This table gives calculated ionisation energy and band gap of 7 sheets that contain germanium. The calculations were done with HSE06@PBE in GPAW 26.7.0. The geometries come from a prior relaxation with PBE.

| crystal | ionisation energy (eV) | band gap (eV) |
|---|---|---|
| InGeSbSe4 | 5.6 | 0.85 |
| SiGeSn2Se4S4 | 6.5 | 0.99 |
| GaGeSbSe4 | 5.3 | 0.60 |
| Zn3SiGe2Cl18 | 8.7 | 3.77 |
| SiGeSn2Se6S2 | 6.4 | 0.90 |
| GeSnSe4 | 6.3 | 0.78 |
| GeSnS4 | 7.1 | 1.74 |

Crystals with larger band gaps mostly have higher ionisation energies as well. Compare InGeSbSe4 and GeSnSe4. With 0.85 eV, the band gap of InGeSbSe4 is larger than the 0.78 eV of GeSnSe4, yet its ionisation energy, 5.6 eV, is lower than 6.3 eV. The band gap ranges from 0.60 eV for GaGeSbSe4 to 3.77 eV for Zn3SiGe2Cl18.